Below are the formation energy, density and lattice parameter a of 12 crystals of space group P3m1 that contain nitrogen. They were calculated, not measured. The method was rev-vdW-DF2, and the program was VASP 6.6.1. The mean atomic mass is not a result of the calculations. It follows from the formula.

```
crystal      formation energy (eV/atom)  density (g/cm³)   a (Å)  mean atomic mass (u)
Ga2In2SbN3                        -0.13            6.405  3.2938                  66.6
Al4In2SbN5                        -0.88            5.052  3.2000                  44.1
InB3As2N2                          0.69            5.362  3.1823                  40.6
Al4In2AsN5                        -0.87            4.767  3.1703                  40.2
AlGa3SbN3                         -0.58            5.480  3.1665                  50.0
Al4In2PN5                         -0.82            4.417  3.1632                  36.5
MnSnN2                             0.05            5.688  3.1496                  50.4
Al3Ga3Sb2N4                       -0.72            5.190  3.1361                  49.1
Ga3B2SbN6                          0.15            5.174  2.9328                  36.4
ScB2N3                            -0.73            3.251  2.6823                  18.1
InB2PN2                           -0.47            5.256  2.6707                  32.6
GaB5As2N4                         -0.52            3.985  2.5770                  27.5
```

The lattice parameter a ranges from 2.5770 Å for GaB5As2N4 to 3.2938 Å for Ga2In2SbN3. The table shows a tendency. A higher mean atomic mass usually comes with a larger lattice parameter a. MnSnN2 and InB3As2N2 go against this tendency. MnSnN2 has the higher mean atomic mass, 50.4 u against 40.6 u. Yet its lattice parameter a is smaller, 3.1496 Å against 3.1823 Å. Split the table into the 5 crystals that contain boron and the others. The mean lattice parameter a is 2.8090 Å in the first group. It is 3.1828 Å in the second. The series Al4In2PN5 3.1632 Å, Al4In2AsN5 3.1703 Å, Al4In2SbN5 3.2000 Å differs in one element only. That element moves down its group, and the lattice parameter a grows with each step. Not every crystal listed has necessarily been made. Some exist only on paper. Calculations of this kind cannot decide the question.